Ionisation energy and mean nearest-neighbour distance for a set of films that contain selenium

In the table below, 10 films that contain selenium are listed together with their ionisation energy and mean nearest-neighbour distance, which were calculated with PBE using VASP.

```
crystal	crystal structure	film	ionisation energy (eV)	mean nearest-neighbour distance (Å)
Pb3TeSe2(010)	C2/m	20.2 Å	4.7	3.03
CaSe(001)	rock salt	8.8 Å	4.8	2.94
PbSe(110)	rock salt	13.1 Å	4.7	2.91
Pb3TeSeS(11-20)	P3m1	6.6 Å	4.6	2.79
KSbSe2(001)	P2/c	12.5 Å	4.8	2.76
Sc2GeTe2Se2(010)	Imm2	8.7 Å	4.8	2.68
Cd5Se2S3(11-20)	R3m	8.5 Å	5.9	2.54
ZnCdTeSe(11-20)	R3m	4.4 Å	5.6	2.51
Mg3Se2S(11-20)	P3m1	4.2 Å	6.4	2.44
MgZn4SeS4(11-20)	R3m	5.9 Å	6.1	2.33
```

As a rule, the crystals with the larger mean nearest-neighbour distance are those with the lower ionisation energy. An exception is found in CaSe(001) and Pb3TeSeS(11-20): CaSe(001) has the larger mean nearest-neighbour distance of the two (2.94 Å against 2.79 Å), yet its ionisation energy is higher than that of Pb3TeSeS(11-20) (4.8 eV against 4.6 eV). The 4 crystals that contain sulfur have a mean ionisation energy of 5.8 eV, the others one of 4.9 eV.